We calculated the maximum shift of a host atom, defect formation energy and outward shift of the neighbours of 7 titanium vacancies with MACE-MPA-0+D3(BJ), using MACE, and list them in the following table.

```
crystal   crystal structure                                      defect  max. shift of a host atom (Å)  defect formation energy (eV)  mean outward shift of neighbours (Å)
Ba2TiO4              I4/mmm                Ti vacancy, cell of 34 atoms                          0.426                        13.618                                  0.25
KLaTi2O6               Amm2                Ti vacancy, cell of 39 atoms                          0.319                        14.412                                  0.07
TiO2                 P2_1/c                Ti vacancy, cell of 23 atoms                          0.272                        13.638                                  0.18
SrTiO3                 Amm2                Ti vacancy, cell of 29 atoms                          0.202                        14.808                                  0.07
Ti3GeO8                P2/m  Ti vacancy (site 2 of 2), cell of 47 atoms                          0.167                        13.735                                  0.12
Sr3Ti2O7             I4/mmm                Ti vacancy, cell of 23 atoms                          0.159                        14.692                                  0.06
TiPtSn         half-Heusler                Ti vacancy, cell of 23 atoms                          0.108                         3.048                                  0.11
```

- The defect formation energy is usually lower where the outward shift of the neighbours is larger.
- Compared with the Ti vacancy in TiPtSn, the Ti vacancy in TiO2 has a larger outward shift of the neighbours (0.18 Å versus 0.11 Å) and yet a higher defect formation energy (13.638 eV versus 3.048 eV).
- The Ti vacancy in Sr3Ti2O7 sits at the bottom of the outward shift of the neighbours range with 0.06 Å, and the Ti vacancy in Ba2TiO4 at the top with 0.25 Å.

Defect energies are for neutral defects, with atoms exchanged with the pure elements.